### Films with (010) faces: computed electron affinity and minimum direct gap

The table below lists the electron affinity and minimum direct gap of 11 films with (010) faces, all calculated with RPBE in SIESTA. The crystal structures had been relaxed beforehand with PBE.

| crystal | crystal structure | film | electron affinity (eV) | minimum direct gap (eV) |
|---|---|---|---|---|
| ScAl3Ga2N6(010) | C2/m | 13.4 Å | 4.20 | 0.50 |
| Ba3Cd2As4(010) | C2/m | 4.7 Å | 1.65 | 0.67 |
| YSc2N3(010) | C2/m | 9.9 Å | 1.71 | 0.97 |
| GaCuTeSe(010) | Cc | 12.5 Å | 3.74 | 0.99 |
| GeSnN2(010) | Ima2 | 3.9 Å | 3.69 | 1.21 |
| SiGeN2O(010) | Cm | 7.5 Å | 4.67 | 1.56 |
| Ge2N2O(010) | Cmc2_1 | 11.7 Å | 4.70 | 1.72 |
| NbVO5(010) | Cm | 9.3 Å | 4.82 | 1.83 |
| ZrO2(010) | P2_1/c | 5.2 Å | 1.04 | 2.44 |
| Sc2TiSiO7(010) | Cm | 4.4 Å | 1.88 | 3.12 |
| Na3ScCl6(010) | P2_1/c | 10.8 Å | 3.41 | 3.26 |

Here, electron affinity and minimum direct gap vary without any clear connection between them. At one end of the range lies Na3ScCl6(010), with a minimum direct gap of 3.26 eV. At the other lies ScAl3Ga2N6(010), with 0.50 eV.